**Table of elastic constant C11, Young's modulus and Poisson's ratio for crystals that contain selenium**

Calculations with PET-OMat-S, carried out in UPET 0.3.1, yielded the elastic constant C11, Young's modulus and Poisson's ratio of the 10 crystals that contain selenium shown in the table.

| crystal | structure | C11 (GPa) | Young's modulus (GPa) | Poisson's ratio |
|---|---|---|---|---|
| Al2CuAsSe2 | I-4m2 | 116.6 | 82.2 | 0.2896 |
| AlPbAsSe | P4/mmm | 90.3 | 72.2 | 0.2849 |
| MnCrSe2 | P-3m1 | 76.0 | 65.8 | 0.2061 |
| MgZn2SeS2 | P3m1 | 99.4 | 65.1 | 0.3152 |
| HgPb4Se5 | I4/mmm | 68.9 | 53.4 | 0.3033 |
| ZnTlAsSe | R3m | 76.9 | 53.2 | 0.2988 |
| Pb4TeSe2S | P4/mmm | 70.9 | 52.2 | 0.2946 |
| Hg3SeS2 | P31m | 65.7 | 40.8 | 0.3506 |
| Na6SeS2 | I4/mmm | 43.0 | 36.4 | 0.2479 |
| K8SeS3 | Pm-3m | 30.5 | 21.7 | 0.2807 |

The elastic constant C11 and the Poisson's ratio vary largely independently of each other in the table. Although the elastic constant C11 is almost equal for MnCrSe2 (76.0 GPa) and ZnTlAsSe (76.9 GPa), the Poisson's ratio differs markedly, being 0.2061 and 0.2988 respectively.